Table of change in volume per atom and distance to the site's neighbours for point defects in crystals that contain titanium

Using SevenNet-l3i5 as implemented in SevenNet, the change in volume per atom and distance to the site's neighbours of 10 point defects in crystals that contain titanium were calculated. The results are shown below.

| crystal | crystal structure | defect | change in volume (%) | mean distance to neighbours (Å) |
|---|---|---|---|---|
| Ti3Pb | P6_3/mmc | 16.7% Mg, +1.2% biaxial strain in the (0001) plane | −0.384 | 2.97 |
| TiOsP | P-62m | 16.7% Nb | 0.983 | 2.92 |
| Ba2TiNbO6 | P4/mmm | Y-doped, cell of 30 atoms | −0.568 | 2.83 |
| SrTiO3 | I4/mcm | 12.5% Bi | 1.962 | 2.83 |
| TiAl6Mo | P4/mmm | Ge-doped, cell of 32 atoms | 0.127 | 2.80 |
| TiC | rock salt | Si-doped, cell of 54 atoms | 2.049 | 2.38 |
| TiSiN2O | Cc | 25% Cl | 3.222 | 2.31 |
| Sr2ZrTiO6 | I4/m | 16.7% N | 1.692 | 2.06 |
| TiO2 | I4_1/amd | 25% Pd | 1.641 | 2.01 |
| TiMo3Si2C2 | P3m1 | 16.7% Fe | −2.865 | 1.93 |

The distance to the site's neighbours ranges from 1.93 Å for TiMo3Si2C2 with 16.7% Fe to 2.97 Å for Ti3Pb with 16.7% Mg. No clear connection between the change in volume per atom and the distance to the site's neighbours can be seen among these crystals.